## Crystals that contain indium, computed effective hole masses

The table holds calculated effective hole masses of 11 crystals that contain indium. Method: optB88-vdW. Program: VASP 6.6.1. These calculations start from structures relaxed with another method, r2SCAN. No calculation is needed for the mean atomic mass. The formula gives it.

```
crystal        structure  mean atomic mass (u)  hole mass (mₑ)
ScAl2InO6             Cm                    31            2.18
ScAl4GaIn2O12         P1                    32            6.09
Li2GaInS4            I-4                    41            0.66
ScAlIn2N4          I-4m2                    45            0.85
Na2GaInS4            I-4                    45            0.66
K2GaInS4             I-4                    49            0.78
AlIn2N3             Immm                    50            0.54
Ga3In2N5           I-4m2                    51            0.18
Li2In2SeS3            C2                    52            0.57
AlIn3N4               Pm                    53            0.19
Ga2InP3             P3m1                    58            0.19
```

The effective hole mass is largest for ScAl4GaIn2O12 (6.09 mₑ) and smallest for Ga3In2N5 (0.18 mₑ). A larger effective hole mass mostly goes with a lower mean atomic mass. ScAlIn2N4 does not follow this. Its effective hole mass is larger than that of Li2GaInS4, 0.85 mₑ against 0.66 mₑ. Yet its mean atomic mass is higher: 45 u against 41 u. The crystals that contain scandium number 3. Their effective hole mass is 3.04 mₑ on average, against 0.47 mₑ for the others.